### Computed Young's modulus and Debye temperature for crystals that contain hafnium

Calculations with MACE-MPA-0 in MACE 0.3.16 gave the Young's modulus and Debye temperature of 16 crystals that contain hafnium, which are listed in the table.

| crystal | Young's modulus (GPa) | elastic Debye temperature (K) |
|---|---|---|
| HfTa2V2C5 (Imm2) | 474.7 | 626.61 |
| Hf2Nb2MoC5 (R-3m) | 440.9 | 612.81 |
| HfAl2GeO6 (P4/mmm) | 268.1 | 609.28 |
| HfTiSiSnO8 (Pmmm) | 263.5 | 602.01 |
| Sr3HfTi2O9 (P-3m1) | 251.6 | 584.84 |
| ZrHfSiGeO8 (P2) | 239.4 | 565.46 |
| ZrHfSiGeO8 (I-4m2) | 222.2 | 555.26 |
| Mg2HfTiO6 (P4/mmm) | 190.2 | 547.62 |
| ZrHf3C3O (Pmmm) | 402.7 | 539.28 |
| HfNbV2N4 (P4/mmm) | 271.3 | 528.72 |
| Hf2TiNb2N5 (Immm) | 265.7 | 475.58 |
| HfTiN (Pmn2_1) | 246.3 | 436.98 |
| Zr6HfGeO16 (C2) | 103.6 | 360.93 |
| HfTiWC (P-6m2) | 156.9 | 302.37 |
| HfZnO3 (R-3) | 70.5 | 258.22 |
| Sc3Hf3FeTe2 (Amm2) | 94.6 | 248.95 |

The highest Young's modulus in the table belonged to HfTa2V2C5 (474.7 GPa), the lowest to HfZnO3 (70.5 GPa). Crystals with a higher Debye temperature mostly had a higher Young's modulus as well. An exception appeared between HfTiSiSnO8 and ZrHf3C3O. The Debye temperature was 602.01 K for HfTiSiSnO8 and 539.28 K for ZrHf3C3O, but the Young's modulus was 263.5 GPa and 402.7 GPa, so the Young's modulus of HfTiSiSnO8 was lower. Likewise, Sr3HfTi2O9 showed the higher Debye temperature (584.84 K, compared with 528.72 K for HfNbV2N4), while its Young's modulus was lower (251.6 GPa, compared with 271.3 GPa).